## Substitution energy, maximum gap near the Fermi level and change in volume per atom in a set of point defects in crystals that contain yttrium

For 9 point defects in crystals that contain yttrium, I calculated substitution energy, maximum gap near the Fermi level and change in volume per atom with r2SCAN in the unnamed plane-wave code, and the table collects them.

| crystal | crystal structure | defect | substitution energy (eV) | max. gap near the Fermi level (eV) | change in volume (%) |
|---|---|---|---|---|---|
| BaY2O4 | spinel | Ca-doped, cell of 56 atoms | -0.453 | 3.96 | -1.30 |
| Y3InN4 | I4/mmm | Ga-doped, cell of 32 atoms | 0.375 | 1.27 | -0.06 |
| Y4Te4SeS | Imm2 | Bi-doped, cell of 30 atoms | 2.339 | 0.31 | 0.47 |
| YSc2InN4 | I-4m2 | C-doped, cell of 32 atoms | 3.917 | 0.58 | 0.72 |
| YCuO2 | R-3m | Ag-doped, cell of 28 atoms | 0.510 | 2.93 | 0.87 |
| YP5 | P2_1/m | Sr-doped, cell of 36 atoms | 1.331 | 0.23 | 1.40 |
| YBi2BrO4 | P4/mmm | I-doped, cell of 32 atoms | 0.668 | 1.82 | 1.75 |
| Y2O3 | P-3m1 | Ba-doped, cell of 45 atoms | 5.670 | 4.63 | 2.67 |
| Y2C3N6 | C2/m | Se-doped, cell of 33 atoms | 3.930 | 1.05 | 5.14 |

By and large, the substitution energy is higher for crystals whose change in volume per atom is larger. Compare I-doped YBi2BrO4 with C-doped YSc2InN4: I-doped YBi2BrO4 has the larger change in volume per atom, 1.75 % against 0.72 %, while its substitution energy of 0.668 eV is lower than the 3.917 eV of C-doped YSc2InN4.

There is also a mismatch between Ag-doped YCuO2 and Bi-doped Y4Te4SeS. With 0.87 %, Ag-doped YCuO2 has a larger change in volume per atom than Bi-doped Y4Te4SeS at 0.47 %, and still the substitution energy of Ag-doped YCuO2, 0.510 eV, is lower than the 2.339 eV found for Bi-doped Y4Te4SeS. Of all entries, Se-doped Y2C3N6 shows the largest change in volume per atom, 5.14 %, and Ca-doped BaY2O4 the smallest, -1.30 %. Defect energies are for the neutral state, taking the pure elements as the source and sink of atoms.